For 6 crystals of space group C2/m, the band gap and net spin moment per atom were calculated with revTPSS using VASP. The results are tabulated below. All structures were taken from prior relaxations with r2SCAN. The calculations gave no information on whether each crystal can actually be made. Some of them exist only on paper.

| crystal | band gap (eV) | net moment per atom (μB) |
|---|---|---|
| Ca2PtRhO6 | 0.000 | 0.1 |
| HfV3O8 | 0.000 | 0.2 |
| LiVPO5 | 0.536 | 0.1 |
| RbCr5S8 | 0.562 | 1.1 |
| MnH4Br2O2 | 2.115 | 0.6 |
| MnH4Cl2O2 | 2.168 | 0.6 |

Where the band gap was larger, the net spin moment per atom was usually larger too. An exception appeared between LiVPO5 and HfV3O8. The band gap was 0.536 eV for LiVPO5 and 0.000 eV for HfV3O8, but the net spin moment per atom was 0.1 μB and 0.2 μB, so the net spin moment per atom of LiVPO5 was smaller.